A comparison of crystals of space group Cmc2_1 by formation energy, mean nearest-neighbour distance and density

My calculations with LDA in SIESTA gave the formation energy, mean nearest-neighbour distance and density of the 13 crystals of space group Cmc2_1 shown in the table. Unlike the other columns, the mean atomic mass comes from the formula and not from the calculations.

```
crystal      formation energy (eV/atom)  mean nearest-neighbour distance (Å)  mean atomic mass (u)  density (g/cm³)
Ba2PbBi2                         −0.787                                 3.23                   180            7.795
Ba2PbSb2                         −0.870                                 3.16                   145            6.543
Ba2PbAs2                         −0.956                                 2.97                   126            6.521
Ba2PbP2                          −0.869                                 2.89                   109            5.970
Cd3Se2S                          −0.579                                 2.54                    88            5.554
GeSnSe2                          −0.348                                 2.71                    87            5.840
MgZnCdTeSe2                      −0.668                                 2.52                    81            5.096
MgZn2TeSe2                       −0.686                                 2.47                    73            4.929
Ga3As2N                          −0.420                                 2.12                    62            5.795
Mg2CdSe2S                        −1.093                                 2.49                    59            3.857
Ga3P2N                           −0.491                                 2.09                    48            4.801
Mg3Se2S                          −1.357                                 2.48                    44            2.952
LiSi2N3                          −1.668                                 1.76                    18            3.054
```

As far as I can see, the mean atomic mass tends to be higher where the mean nearest-neighbour distance is larger, with some exceptions. An example that breaks the pattern is Mg2CdSe2S compared with MgZn2TeSe2. Its mean nearest-neighbour distance (2.49 Å) is larger than that of MgZn2TeSe2 (2.47 Å), and still its mean atomic mass (59 u) is lower than the 73 u of MgZn2TeSe2. For Ba2PbP2 2.89 Å, Ba2PbAs2 2.97 Å, Ba2PbSb2 3.16 Å, Ba2PbBi2 3.23 Å, where only one element changes down a group, I found that the mean nearest-neighbour distance goes up with each step. I found the largest mean nearest-neighbour distance for Ba2PbBi2, at 3.23 Å, while the smallest belongs to LiSi2N3, at 1.76 Å.